We calculated the density, isotopically pure lattice thermal conductivity at 300 K and volume per atom of 12 crystals of space group Immm with PBEsol, using VASP. The results are listed below.

\begin{tabular}{lrrr}
\hline
crystal & density (g/cm³) & lattice thermal conductivity at 300 K, single isotopes (W/(m K)) & volume per atom (Å³) \\
\hline
Rb2PtTe2 & 6.03 & 1 & 34.2 \\
Rb2PtSe2 & 6.07 & 2 & 28.7 \\
Cs2PtS2 & 6.24 & 4 & 28.0 \\
K2PdSe2 & 4.29 & 2 & 26.5 \\
Rb2PtS2 & 5.57 & 3 & 25.6 \\
K2PtS2 & 4.74 & 3 & 23.6 \\
K2PdS2 & 3.50 & 3 & 23.6 \\
Mg3Cd2O5 & 5.75 & 8 & 10.9 \\
Ge3SnO8 & 6.34 & 21 & 10.1 \\
ZrTiSi2O8 & 4.60 & 9 & 9.7 \\
Mg3Zn2O5 & 4.96 & 12 & 9.5 \\
ScAl2N3 & 4.17 & 17 & 9.4 \\
\hline
\end{tabular}

The isotopically pure lattice thermal conductivity at 300 K ranges from 1 W/(m K) for Rb2PtTe2 to 21 W/(m K) for Ge3SnO8. Compared pair by pair, the crystal whose volume per atom is larger usually has the lower isotopically pure lattice thermal conductivity at 300 K. The tendency does not hold for Cs2PtS2 and Rb2PtS2. Although Cs2PtS2 has a larger volume per atom (28.0 Å³ against 25.6 Å³), its isotopically pure lattice thermal conductivity at 300 K of 4 W/(m K) is higher than the 3 W/(m K) of Rb2PtS2.